Crystals of four elements and their calculated volume per atom and band gap

This brief covers 12 crystals of four elements. Their volume per atom and band gap, as listed in the table, were calculated with PBE0+SOC in the unnamed code.

| crystal | structure | volume per atom (Å³) | band gap (eV) |
|---|---|---|---|
| ZrTiZn2O6 | R3 | 10.90 | 5.7 |
| TiZn2SnO6 | R3 | 10.68 | 5.3 |
| TiZn2GeO6 | R3 | 9.81 | 5.2 |
| TiZn2PbO6 | R3 | 11.14 | 4.2 |
| Mg2Zn3SeS4 | I-4m2 | 21.61 | 4.1 |
| Zn3Cd2SeS4 | I-4m2 | 22.56 | 2.9 |
| AlGaIn2P4 | R3m | 22.93 | 2.4 |
| AlGaIn2N4 | R3m | 13.10 | 2.3 |
| Zn3Hg2SeS4 | I-4m2 | 22.65 | 1.9 |
| LiLuRhSb | F-43m | 17.34 | 1.5 |
| AlGaIn2As4 | R3m | 25.56 | 1.3 |
| NaLuRhSb | F-43m | 18.88 | 0.8 |

The band gap ranges from 0.8 eV for NaLuRhSb to 5.7 eV for ZrTiZn2O6. Crystals with a larger band gap tend to have a smaller volume per atom. AlGaIn2P4 and NaLuRhSb run against this tendency. The band gap of AlGaIn2P4 is larger (2.4 eV against 0.8 eV), yet its volume per atom is larger (22.93 Å³ against 18.88 Å³). A mean band gap of 5.1 eV is found for the 4 entries that contain oxygen, as against 2.1 eV for the others. The group series TiZn2GeO6 5.2 eV, TiZn2SnO6 5.3 eV, TiZn2PbO6 4.2 eV gives no uniform trend in band gap.